The table brings together 8 point defects in crystals that contain oxygen and their gap between filled and empty levels and maximum atomic spin moment, every figure the result of a calculation with SCAN, run in VASP 6.6.1. The crystal structures had already been relaxed with HSE06 before these calculations were made.

| crystal | crystal structure | defect | gap between filled and empty levels (eV) | max. spin moment of an atom (μB) |
|---|---|---|---|---|
| ZnSiO3 | R3m | 16.7% N | 0.555 | 0.569 |
| CaSiO3 | cubic perovskite | H-doped, cell of 40 atoms | 0.745 | 0.188 |
| Li2O | Pnma | As-doped, cell of 48 atoms | 0.825 | 0.342 |
| In2O3 | R-3c | Au-doped, cell of 30 atoms | 0.493 | 0.907 |
| LuVO4 | I4_1/amd | 12.5% P | 0.766 | 0.347 |
| GeO2 | P3_121 | V-doped, cell of 27 atoms | 0.779 | 0.922 |
| PdN2O6 | – | N vacancy, sheet, cell of 35 atoms | 1.494 | 0.357 |
| HfO2 | P4_2/nmc | Ir-doped, cell of 24 atoms | 1.178 | 0.733 |

In this table, the gap between filled and empty levels does not rise or fall in any consistent way with the maximum atomic spin moment.